**Results for crystals of space group R-3m: band gap, mean nearest-neighbour distance and formation energy**

For 8 crystals of space group R-3m, the following table gives the band gap, mean nearest-neighbour distance and formation energy as calculated with PBE in ABINIT.

| crystal | band gap (eV) | mean nearest-neighbour distance (Å) | formation energy (eV/atom) |
|---|---|---|---|
| CaMgS2 | 2.8 | 2.701 | -1.78 |
| SrMgS2 | 2.7 | 2.768 | -1.74 |
| BaMgS2 | 2.0 | 2.845 | -1.63 |
| Cs2Ga2SO3 | 1.9 | 2.326 | -1.49 |
| AlCuO2 | 1.7 | 1.893 | -2.03 |
| YNb | 0.0 | 3.210 | 0.49 |
| CaGe2 | 0.0 | 2.729 | -0.48 |
| TaV | 0.0 | 2.812 | 0.32 |

- The band gap decreases steadily along CaMgS2 2.8 eV, SrMgS2 2.7 eV, BaMgS2 2.0 eV, where one element moves down its group of the periodic table.
- Crystals with a higher formation energy tend to have a smaller band gap, though the relation is not strict.
- Compared with AlCuO2, SrMgS2 has a higher formation energy, -1.74 eV/atom against -2.03 eV/atom, but a band gap that is larger, 2.7 eV against 1.7 eV.
- Splitting the table, we find a mean band gap of 2.4 eV for the 4 crystals that contain sulfur and of 0.4 eV for the rest.